Table of volume per atom and Poisson's ratio for crystals of space group P4/mmm

Below are volume per atom and Poisson's ratio of 14 crystals of space group P4/mmm. We calculated them with the unnamed code at the HSE06 level.

```json
[
  {"crystal": "NbNi2Rh", "volume per atom (Å³)": 12.751, "Poisson's ratio": 0.29},
  {"crystal": "Y3Zn2Ag", "volume per atom (Å³)": 23.430, "Poisson's ratio": 0.27},
  {"crystal": "ZnCo2Si", "volume per atom (Å³)": 10.761, "Poisson's ratio": 0.29},
  {"crystal": "AlCu2Mo", "volume per atom (Å³)": 13.165, "Poisson's ratio": 0.29},
  {"crystal": "VMo7", "volume per atom (Å³)": 15.099, "Poisson's ratio": 0.30},
  {"crystal": "NbRuMo2", "volume per atom (Å³)": 15.407, "Poisson's ratio": 0.34},
  {"crystal": "NiSiGe", "volume per atom (Å³)": 14.132, "Poisson's ratio": 0.36},
  {"crystal": "Y3Zn2Au", "volume per atom (Å³)": 23.065, "Poisson's ratio": 0.27},
  {"crystal": "TaW2Mo3", "volume per atom (Å³)": 15.910, "Poisson's ratio": 0.29},
  {"crystal": "ZrHf3N4", "volume per atom (Å³)": 11.634, "Poisson's ratio": 0.26},
  {"crystal": "Ba6SiGeO2", "volume per atom (Å³)": 30.871, "Poisson's ratio": 0.22},
  {"crystal": "Y3Zn2Cu", "volume per atom (Å³)": 22.524, "Poisson's ratio": 0.27},
  {"crystal": "NbMoSi4", "volume per atom (Å³)": 13.857, "Poisson's ratio": 0.17},
  {"crystal": "La2CuAu", "volume per atom (Å³)": 26.108, "Poisson's ratio": 0.32}
]
```

The Poisson's ratio ranges from 0.17 for NbMoSi4 to 0.36 for NiSiGe. The Poisson's ratio does not follow the volume per atom in any obvious way. The volume per atom of NiSiGe (14.132 Å³) is close to that of NbMoSi4 (13.857 Å³). The Poisson's ratio, however, is 0.36 for NiSiGe and 0.17 for NbMoSi4.